The table below covers 13 boron vacancies. For each one it gives the defect formation energy and maximum shift of a host atom as I computed them with PET-MAD-S 1.6 in UPET.

| crystal | crystal structure | defect | defect formation energy (eV) | max. shift of a host atom (Å) |
|---|---|---|---|---|
| InBP2 | R3m | B vacancy, cell of 27 atoms | -1.10 | 1.759 |
| MoB4 | Immm | B vacancy, cell of 24 atoms | 2.26 | 0.143 |
| ZrB2 | P6/mmm | B vacancy, cell of 23 atoms | 2.74 | 0.094 |
| Ta3B2 | P4/mbm | B vacancy, cell of 29 atoms | 3.07 | 0.143 |
| LuNi2B2C | I4/mmm | B vacancy, cell of 29 atoms | 2.33 | 0.149 |
| Hf4BN3 | Pm-3m | B vacancy, cell of 31 atoms | 1.12 | 0.030 |
| ThB6 | Pm-3m | B vacancy, cell of 27 atoms | 2.03 | 0.252 |
| BAsC2 | Pmm2 | B vacancy, +1% biaxial strain in the (100) plane, cell of 31 atoms | 0.42 | 0.260 |
| LaB4C2 | Amm2 | B vacancy (8-fold site), cell of 27 atoms | 1.04 | 0.195 |
| NiB | Cmcm | B vacancy, cell of 23 atoms | -0.05 | 0.092 |
| AlRe2B2 | Cmmm | B vacancy, cell of 24 atoms | -0.85 | 0.122 |
| WB4 | Immm | B vacancy, +1.5% biaxial strain in the (001) plane, cell of 39 atoms | 1.86 | 0.121 |
| Ru2B3 | P6_3/mmc | B vacancy (3-fold site), cell of 39 atoms | 0.83 | 0.102 |

The B vacancy in InBP2 has the largest maximum shift of a host atom in the table at 1.759 Å, and the B vacancy in Hf4BN3 has the smallest maximum shift of a host atom at 0.030 Å. For these entries the maximum shift of a host atom and the defect formation energy look unrelated, at least without a clear trend one way or the other. With a maximum shift of a host atom of 0.122 Å for the B vacancy in AlRe2B2 and 0.121 Å for the B vacancy in WB4, the two are close, yet the defect formation energy comes out at -0.85 eV and 1.86 eV. These are neutral defects. Their energies are for atoms exchanged with the pure elements.